# Results for crystals of four elements: Young's modulus and formation energy

The following table holds calculated Young's modulus and formation energy for 19 crystals of four elements. The calculations used PET-OMat-S and were run in UPET.

\begin{tabular}{lrrr}
\hline
crystal & structure & Young's modulus (GPa) & formation energy (eV/atom) \\
\hline
Si3Ge5Sn3C & P3m1 & 93.4 & 0.2643 \\
Au3Pd2Pt2Rh & P2/m & 123.2 & 0.0041 \\
FeCoNi9Pt & P3m1 & 234.4 & -0.0397 \\
MnFe2CoNi8 & P4/mmm & 231.4 & -0.0790 \\
CoNi2Mo2Si4 & P3m1 & 143.2 & -0.0901 \\
CrW2MoC4 & Cm & 583.3 & -0.1149 \\
BeCu2GeTe4 & I-4 & 65.1 & -0.1691 \\
YTa3Mn3Ge6 & P6mm & 197.2 & -0.2818 \\
Co3Ni5Si3Ge & Pm & 201.0 & -0.4356 \\
TiVWC2 & R3m & 331.3 & -0.4883 \\
BaNiPdAs2 & P2/m & 62.9 & -0.6809 \\
Zn3CdSe2S2 & Fmm2 & 68.3 & -0.7162 \\
Ta2Nb2CN2 & Pmm2 & 398.7 & -0.8440 \\
Nb2Mo2SeS5 & Pm & 128.8 & -0.8487 \\
ZrTaNbN3 & P3m1 & 235.1 & -1.2295 \\
ZrHfNb2N4 & Pmm2 & 372.1 & -1.4105 \\
Y2MgTiS6 & P-6m2 & 52.2 & -1.5606 \\
Cs2MgTiBr6 & P-3m1 & 12.1 & -1.6507 \\
Y3Sc4AlN8 & Pmmm & 302.4 & -1.6908 \\
\hline
\end{tabular}

With 0.2643 eV/atom, Si3Ge5Sn3C has the highest formation energy of all, while the formation energy of Y3Sc4AlN8, -1.6908 eV/atom, is the lowest in the table. No tendency connects the formation energy with the Young's modulus among these crystals.

For Ta2Nb2CN2 and Nb2Mo2SeS5, the formation energy is almost the same (-0.8440 eV/atom and -0.8487 eV/atom), while the Young's modulus is 398.7 GPa for the first and 128.8 GPa for the second. The mean formation energy is -1.2937 eV/atom for the 4 crystals that contain nitrogen and -0.4591 eV/atom for the others.